**The band gap, electron affinity and ionisation energy of films with (110) faces that contain selenium**

The table below holds 7 films with (110) faces that contain selenium. Its columns give the band gap, electron affinity and ionisation energy. The values come from calculations with PBE+D3(BJ) in VASP 6.6.1. Before these calculations, all structures had been relaxed with PBE.

```json
[
  {"crystal": "Si4SeO7(110)", "crystal structure": "–", "film": "12 Å, Se at the surface", "band gap (eV)": 2.7, "electron affinity (eV)": 3.9, "ionisation energy (eV)": 6.56},
  {"crystal": "InAgSe2(110)", "crystal structure": "I-42d", "film": "4.4 Å", "band gap (eV)": 1.8, "electron affinity (eV)": 4.0, "ionisation energy (eV)": 5.86},
  {"crystal": "KAg3Se2(110)", "crystal structure": "C2/m", "film": "12.7 Å", "band gap (eV)": 1.5, "electron affinity (eV)": 3.3, "ionisation energy (eV)": 4.79},
  {"crystal": "CdSe(110)", "crystal structure": "zinc blende", "film": "6.6 Å", "band gap (eV)": 1.5, "electron affinity (eV)": 4.2, "ionisation energy (eV)": 5.66},
  {"crystal": "HgSe(110)", "crystal structure": "zinc blende", "film": "4.4 Å", "band gap (eV)": 1.1, "electron affinity (eV)": 4.3, "ionisation energy (eV)": 5.40},
  {"crystal": "ZnSe2(110)", "crystal structure": "Pa-3", "film": "9.0 Å", "band gap (eV)": 0.9, "electron affinity (eV)": 4.4, "ionisation energy (eV)": 5.22},
  {"crystal": "SnSeS(110)", "crystal structure": "Imma", "film": "13.5 Å", "band gap (eV)": 0.5, "electron affinity (eV)": 5.4, "ionisation energy (eV)": 5.83}
]
```

The electron affinity and the band gap tend to move in opposite directions. A larger electron affinity mostly comes with a smaller band gap. InAgSe2(110) and KAg3Se2(110) do not fit the tendency. InAgSe2(110) has a larger electron affinity (4.0 eV, against 3.3 eV for KAg3Se2(110)). Its band gap is larger all the same (1.8 eV, against 1.5 eV). Of all crystals in the table, Si4SeO7(110) has the largest band gap, at 2.7 eV. The smallest band gap belongs to SnSeS(110), at 0.5 eV.